Here we look at 14 films with (11-20) faces. Their band gap and ionisation energy were calculated with PBE0, using the unnamed plane-wave code, and are given in the table. We did not relax the structures in this step. They had already been relaxed with PBE.

```
crystal	crystal structure	film	band gap (eV)	ionisation energy (eV)
KYF4(11-20)	R-3m	8.1 Å	8.980	9.562
MgTiO3(11-20)	R-3	10.2 Å	5.268	8.284
MgAlInO4(11-20)	R3m	8.3 Å	3.994	7.068
Cd3Hg2SeS4(11-20)	R3m	8.5 Å	2.649	6.707
Ga5As2P3(11-20)	R3m	4.0 Å	3.145	6.248
Zn2Cd2Te3Se(11-20)	R3m	11.1 Å	2.721	6.177
In4P3N(11-20)	R3m	10.2 Å	1.759	5.933
Ga2InAs2P(11-20)	P3m1	10.3 Å	2.201	5.750
Al2Ga2SbAs3(11-20)	R3m	10.4 Å	1.842	5.621
Ga4SbAsP2(11-20)	R3m	10.2 Å	1.898	5.538
In2CS(11-20)	R3m	11.5 Å	1.507	5.440
Si5Sn(11-20)	P3m1	8.0 Å, H-capped	2.482	5.437
Ga3InSb4(11-20)	R3m	11.2 Å	1.613	5.183
Sc2SeC(11-20)	R3m	7.6 Å	2.393	4.603
```

Most of the time, the crystals whose band gap is larger are also the ones whose ionisation energy is higher. Si5Sn(11-20) and In4P3N(11-20) depart from this pattern. The band gap is larger for Si5Sn(11-20) (2.482 eV) than for In4P3N(11-20) (1.759 eV), yet the ionisation energy of Si5Sn(11-20), at 5.437 eV, is lower than the 5.933 eV found for In4P3N(11-20).